# Data for crystals of space group Pm: band gaps

Values of band gaps are given for 16 crystals of space group Pm. They were obtained from G0W0@PBE calculations run in VASP 6.6.1. Structures: relaxed with PBEsol prior to these calculations. The mean atomic mass is fixed by the formula and does not depend on the calculations.

```
crystal       band gap (eV)  mean atomic mass (u)
Ga4TeSeS2             2.081                  68.7
Al2In2SbAsP2          1.017                  67.8
Ga4As3P               1.458                  66.8
AlGa2InAs2P2          1.168                  61.6
Ga3InS4               2.652                  56.5
ZrHf2TiO8             4.867                  52.0
Y3GaN4                1.784                  49.1
Si3Ge                 0.980                  39.2
ScAlGaInN4            2.771                  39.1
LaYH2O4               5.638                  36.7
CsNaH2O2              4.990                  31.7
RbNaH2O2              5.267                  23.7
ScAl3O6               5.710                  22.2
ZnBe3O4               6.126                  19.6
KNaH2O2               5.662                  16.0
MgBe3O4               8.213                  14.4
```

Crystals with a larger band gap tend to have a lower mean atomic mass. A deviation: Ga4TeSeS2 has band gap 2.081 eV and mean atomic mass 68.7 u, while Si3Ge has band gap 0.980 eV and mean atomic mass 39.2 u. Although the band gap of Ga4TeSeS2 is larger, its mean atomic mass is higher. Mean band gap: 5.809 eV for the 8 crystals that contain oxygen, 1.739 eV for the rest.